This page collects calculated band gap, electron affinity and ionisation energy for 12 single layers. The calculations used HSE06@PBE as implemented in GPAW. The crystal structures were relaxed beforehand with LDA.

| crystal | band gap (eV) | electron affinity (eV) | ionisation energy (eV) |
|---|---|---|---|
| MgBr2 | 6.2 | 1.85 | 8.04 |
| AlN | 4.1 | 2.10 | 6.23 |
| ZnCd3Cl8 | 5.6 | 3.07 | 8.71 |
| ZnCd3Br8 | 4.7 | 3.10 | 7.79 |
| SnTe | 0.8 | 3.11 | 3.87 |
| GeTe | 0.9 | 3.15 | 4.01 |
| ZnCd3I8 | 3.2 | 3.44 | 6.64 |
| WMo3Se2S6 | 2.4 | 3.46 | 5.84 |
| GaInSeS | 2.4 | 3.89 | 6.26 |
| ZnCd3F8 | 6.2 | 4.20 | 10.41 |
| GeBi2Te2S2 | 0.6 | 4.59 | 5.17 |
| ZrS2 | 2.1 | 4.83 | 6.88 |

Crystals with a larger band gap mostly have a higher ionisation energy as well. An exception appears with AlN, whose band gap of 4.1 eV exceeds that of ZrS2 (2.1 eV). Its ionisation energy, 6.23 eV, is nevertheless lower than that of ZrS2, 6.88 eV.